We calculated the bulk modulus, density, longitudinal speed of sound and shear modulus of 12 crystals that contain palladium with PET-OMat-S, using UPET, and the results are collected in the table.

| crystal | bulk modulus (GPa) | density (g/cm³) | longitudinal speed of sound (km/s) | shear modulus (GPa) |
|---|---|---|---|---|
| ZnAl4Pd (I422) | 95 | 4.761 | 5.03 | 19.0 |
| PdSnSb2 (R3m) | 50 | 6.175 | 3.11 | 7.2 |
| Pd2SiGe (P2_1/c) | 130 | 8.205 | 4.81 | 45.2 |
| MnFe4Ni3Pd2 (P4mm) | 175 | 8.975 | 5.59 | 79.3 |
| Fe2CoPd (Pmmm) | 172 | 9.017 | 5.14 | 49.6 |
| BaPd2Bi2 (P4/mmm) | 48 | 9.111 | 2.75 | 15.6 |
| Sr2Pd3Pt (R-3m) | 87 | 9.220 | 3.80 | 34.8 |
| Cu3Ag7Pd2Sn4 (Pm) | 85 | 9.558 | 3.43 | 20.6 |
| CoNi2Pd (Pmm2) | 178 | 9.698 | 5.28 | 69.3 |
| NiPdPtRu3 (Pmm2) | 244 | 13.240 | 5.53 | 120.2 |
| Pd3PtIr2Ge3 (Pm) | 177 | 13.310 | 4.18 | 41.6 |
| Pd3Pt (Cu3Au type) | 181 | 13.933 | 4.16 | 44.7 |

Of all the crystals listed, NiPdPtRu3 has the highest shear modulus (120.2 GPa) and PdSnSb2 the lowest (7.2 GPa). On the whole, crystals with a higher shear modulus also have a higher longitudinal speed of sound, though the pattern is not without exceptions. Pd3Pt does not fit this tendency: its shear modulus is higher than that of ZnAl4Pd (44.7 GPa against 19.0 GPa), yet its longitudinal speed of sound is lower (4.16 km/s against 5.03 km/s). The 3 crystals that contain nickel have a mean shear modulus of 89.6 GPa, the others one of 30.9 GPa.

These results say nothing about whether every crystal here can be made, and some of them exist only on paper.